Films with (010) faces: surface energy and work function

The table lists the surface energy and work function of 12 films with (010) faces, calculated with PBEsol in GPAW 26.7.0.

```
crystal,crystal structure,film,surface energy (J/m²),work function (eV)
HfPt2TeSe5(010),Cm,5.6 Å,0.863,5.05
Zn3CdS4(010),Amm2,4.7 Å,1.474,5.30
TaWSi2Ge2(010),Amm2,4.6 Å,2.029,4.54
ZrHfIn2(010),P2_1/m,10.2 Å,1.500,3.92
NiCu5(010),C2/m,7.5 Å,1.960,4.49
Pb2TeSe(010),Pmc2_1,22.6 Å,0.253,3.63
Al7Co(010),C2/m,4.3 Å,1.349,4.32
NiSi(010),Pmmn,16.3 Å,1.908,4.90
Ti2TaMo3(010),Cmmm,4.6 Å,2.589,4.67
NiP(010),Pbca,3.4 Å,0.903,5.21
Rb2CaHfSe4(010),C2/m,6.1 Å,0.542,3.77
ZrTiSiGe(010),P2_1/m,5.6 Å,1.847,3.91
```

The largest work function in the table belongs to Zn3CdS4(010) (5.30 eV), the smallest to Pb2TeSe(010) (3.63 eV). Knowing the surface energy of a crystal in this table says little about its work function. Zn3CdS4(010) (surface energy 1.474 J/m²) and ZrHfIn2(010) (surface energy 1.500 J/m²) are close in surface energy but differ clearly in work function, 5.30 eV against 3.92 eV. Mean work function: 4.87 eV for the 3 crystals that contain nickel, 4.35 eV for the rest.